## Results for crystals that contain oxygen: band gap and effective hole mass

Here we summarize PBEsol calculations in the unnamed code of the band gap and effective hole mass for 10 crystals that contain oxygen.

\begin{tabular}{lrr}
\hline
crystal & band gap (eV) & hole mass (mₑ) \\
\hline
Na2MoO4 (spinel) & 4.448 & 6.3 \\
ScAl3O6 (Cm) & 4.294 & 2.1 \\
Li4GeCO6 (C2) & 4.206 & 2.2 \\
AlGaO3 (C2/m) & 3.327 & 4.2 \\
Hf2NbAlO8 (I-4) & 3.035 & 2.0 \\
BaSrO4 (Cmmm) & 2.398 & 2.5 \\
PbTiO3 (cubic perovskite) & 1.571 & 0.4 \\
SrHfTiSnO6 (Pmm2) & 1.531 & 0.5 \\
MgCd3SiSnO8 (R3m) & 0.924 & 1.3 \\
LuSiO (R-3m) & 0.624 & 0.5 \\
\hline
\end{tabular}

In this table, Na2MoO4 has the largest band gap, at 4.448 eV, and LuSiO the smallest, at 0.624 eV. On the whole, a larger band gap goes with a larger effective hole mass, but not in every case. One exception is ScAl3O6, with a band gap of 4.294 eV and an effective hole mass of 2.1 mₑ, compared with AlGaO3, with a band gap of 3.327 eV and an effective hole mass of 4.2 mₑ. Its band gap is larger, but its effective hole mass is smaller.

These calculations do not settle whether each crystal can be made. A few of them have so far been described only on paper.